For this exercise we took 8 crystals of space group C2/c and calculated their density and volume per atom with PBE, using the unnamed code. The results are in the table. Unlike the other columns, the mean atomic mass needed no calculation. We worked it out from the formula.

| crystal | density (g/cm³) | mean atomic mass (u) | volume per atom (Å³) |
|---|---|---|---|
| Ta | 16.1 | 180.9 | 18.7 |
| Sr | 2.7 | 87.6 | 54.7 |
| Rb | 1.5 | 85.5 | 92.8 |
| Br | 3.3 | 79.9 | 40.5 |
| Ge | 5.0 | 72.6 | 24.1 |
| CdS2 | 4.1 | 58.8 | 23.6 |
| ZnSiP2 | 3.7 | 38.9 | 17.3 |
| B2As | 4.6 | 32.2 | 11.7 |

Next we compared the volume per atom with the density. Crystals with a larger volume per atom mostly had a lower density, though not in every case. Not all crystals followed this. Compared with ZnSiP2, Ge had a larger volume per atom, 24.1 Å³ against 17.3 Å³, and still a higher density, 5.0 g/cm³ against 3.7 g/cm³. Although Ge had the larger volume per atom, it was the denser of the two. The reason was that its atoms were heavier on average: 72.6 u against 38.9 u for ZnSiP2. Density is the mean atomic mass divided by the volume per atom, so the heavier atoms more than made up for the extra room. The volume per atom was largest for Rb at 92.8 Å³ and smallest for B2As at 11.7 Å³.